Calculations with HSE06 in VASP gave the band gaps shown here. The table contains 14 crystals of three elements. The structures used here come from an earlier relaxation with PBEsol. The column with the mean atomic mass comes from the formula alone.

<table>
<tr><th>crystal</th><th>mean atomic mass (u)</th><th>band gap (eV)</th></tr>
<tr><td>CaBe2P2 (P-3m1)</td><td>24</td><td>1.380</td></tr>
<tr><td>ZrTi2O6 (C2)</td><td>31</td><td>5.443</td></tr>
<tr><td>ScGaN2 (Pmc2_1)</td><td>36</td><td>3.686</td></tr>
<tr><td>YAsO4 (I4_1/a)</td><td>38</td><td>5.800</td></tr>
<tr><td>VGaS4 (Cmcm)</td><td>41</td><td>1.248</td></tr>
<tr><td>TaNbO5 (Pmm2)</td><td>51</td><td>3.278</td></tr>
<tr><td>Ba2ZrO4 (I4/mmm)</td><td>61</td><td>4.633</td></tr>
<tr><td>Ga3SbP2 (P3m1)</td><td>65</td><td>0.509</td></tr>
<tr><td>PbZrO3 (P4mm)</td><td>69</td><td>3.179</td></tr>
<tr><td>HfW3O8 (P2/m)</td><td>72</td><td>0.000</td></tr>
<tr><td>Cu3BiTe4 (Fmm2)</td><td>114</td><td>0.000</td></tr>
<tr><td>NaAuTe (P6_3/mmc)</td><td>116</td><td>0.170</td></tr>
<tr><td>Ba3PbSe4 (Pm-3m)</td><td>117</td><td>2.119</td></tr>
<tr><td>SnPb3Se4 (Pm-3m)</td><td>132</td><td>0.000</td></tr>
</table>

A mean band gap of 4.418 eV holds for the 3 crystals that contain zirconium. The remaining crystals give a mean of 1.654 eV. The band gap mostly falls as the mean atomic mass rises. Crystals with a higher mean atomic mass usually show a smaller band gap. Ba2ZrO4 and CaBe2P2 go against this tendency. Ba2ZrO4 has the higher mean atomic mass of the two (61 u against 24 u). Yet its band gap is larger (4.633 eV against 1.380 eV). Likewise, PbZrO3 runs against the tendency when compared with VGaS4. Its mean atomic mass of 69 u is higher than the 41 u of VGaS4. Its band gap of 3.179 eV is larger than the 1.248 eV of VGaS4.